The table lists the linear thermal expansion coefficient at 300 K and Young's modulus of 10 crystals of space group P-3m1, which we calculate with PBEsol in VASP. The column of mean atomic masses needs no calculation, since the formula fixes it.

| crystal | mean atomic mass (u) | linear thermal expansion at 300 K (×10⁻⁶/K) | Young's modulus (GPa) |
|---|---|---|---|
| SrAl2Si2 | 39.6 | 10.69 | 96.5 |
| Hf2TiC3 | 73.5 | 5.55 | 449.5 |
| SnPb2Se3 | 128.3 | 19.64 | 77.9 |
| Y3Mg2Tl | 86.6 | 13.71 | 71.3 |
| ZrTaN2 | 75.0 | 6.37 | 479.9 |
| Cd3TeSe2 | 103.8 | 21.74 | 71.3 |
| K2PtC2 | 59.5 | 20.73 | 51.7 |
| Pb3TeSe2 | 151.2 | 18.56 | 73.0 |
| Y3MgTl2 | 116.6 | 14.07 | 75.6 |
| Ca3Tl2Cd | 106.9 | 20.01 | 54.2 |

As a tendency, the table pairs a larger linear thermal expansion coefficient at 300 K with a lower Young's modulus. SnPb2Se3 and Y3Mg2Tl go against this tendency. The linear thermal expansion coefficient at 300 K of SnPb2Se3 is larger (19.64 ×10⁻⁶/K against 13.71 ×10⁻⁶/K), yet its Young's modulus is higher (77.9 GPa against 71.3 GPa).